Crystals of four elements and their elastic constant C12, Debye temperature and density

Set out below are the elastic constant C12, Debye temperature and density of 11 crystals of four elements. Every value was calculated with UPET 0.3.1, using PET-MAD-S 1.6.

| crystal | structure | C12 (GPa) | elastic Debye temperature (K) | density (g/cm³) |
|---|---|---|---|---|
| V2SiS2N2 | P-6m2 | 133.73 | 804.5 | 4.59 |
| TiCu2WO6 | R-3 | 177.47 | 514.1 | 7.26 |
| Ba2LaTaO6 | Fm-3m | 57.17 | 357.0 | 7.01 |
| GaIn6As5N2 | R3m | 47.21 | 261.0 | 5.84 |
| Ga3InSb2As2 | P3m1 | 33.80 | 253.5 | 5.46 |
| BaSrBrN | R3m | 26.25 | 246.1 | 4.92 |
| NaTlGeF6 | F-43m | 22.05 | 243.7 | 4.86 |
| MgZn5Te5S | P3m1 | 33.26 | 227.6 | 5.09 |
| AlGaCu2Te4 | I-4 | 42.30 | 225.8 | 5.56 |
| ZnCdHgS3 | P3m1 | 47.18 | 211.4 | 5.57 |
| Na2CuSbI6 | P4/m | 22.38 | 123.8 | 4.51 |

The elastic constant C12 and the Debye temperature broadly rise together: where the one is higher, the other is usually higher as well. The tendency does not hold for ZnCdHgS3 and BaSrBrN. Although the elastic constant C12 of ZnCdHgS3 is higher (47.18 GPa as against 26.25 GPa), its Debye temperature of 211.4 K is lower than the 246.1 K of BaSrBrN. The extremes of elastic constant C12 are found in TiCu2WO6 (177.47 GPa) and NaTlGeF6 (22.05 GPa).